We calculated the longitudinal speed of sound, mean nearest-neighbour distance and Young's modulus of 19 crystals of space group Pmm2 that contain antimony with PET-MAD-S 1.6 in UPET and list the results below.

```
crystal        longitudinal speed of sound (km/s)  mean nearest-neighbour distance (Å)  Young's modulus (GPa)
AlBSbAs                                      5.47                                 2.28                    121
Al4SbAsP2                                    6.02                                 2.44                     98
AlGa3SbAs3                                   4.74                                 2.48                     95
AlGa3Sb3P                                    4.54                                 2.57                     86
Al3GaSb2As2                                  4.87                                 2.53                     84
Al3InSb2P2                                   5.04                                 2.50                     80
ZnGeSbP                                      4.50                                 2.44                     79
Al3InSb2AsP                                  4.81                                 2.51                     78
AlGaIn2SbAs3                                 4.32                                 2.55                     76
GaIn5SbP5                                    4.56                                 2.54                     76
Ga2In2SbAs3                                  4.15                                 2.55                     76
Al2GaInSb2As2                                4.44                                 2.55                     75
Al2In2SbAs3                                  4.47                                 2.55                     75
Al5GaSb5As                                   4.59                                 2.61                     74
AlInSbP                                      4.60                                 2.53                     72
GaInSbAs                                     4.00                                 2.59                     71
AlGa3BiSb3                                   3.85                                 2.67                     69
AlGaBiSb                                     3.74                                 2.70                     65
GaIn3Sb3P                                    3.84                                 2.69                     62
```

Ordered by mean nearest-neighbour distance, the crystals fall roughly into the reverse order of longitudinal speed of sound. Al3GaSb2As2 is an exception: its mean nearest-neighbour distance is larger than that of ZnGeSbP (2.53 Å against 2.44 Å), yet its longitudinal speed of sound is higher (4.87 km/s against 4.50 km/s). Among these crystals, the mean nearest-neighbour distance is largest for AlGaBiSb (2.70 Å) and smallest for AlBSbAs (2.28 Å).

Whether every crystal listed here can actually be made is not settled by such calculations, and some are known only on paper.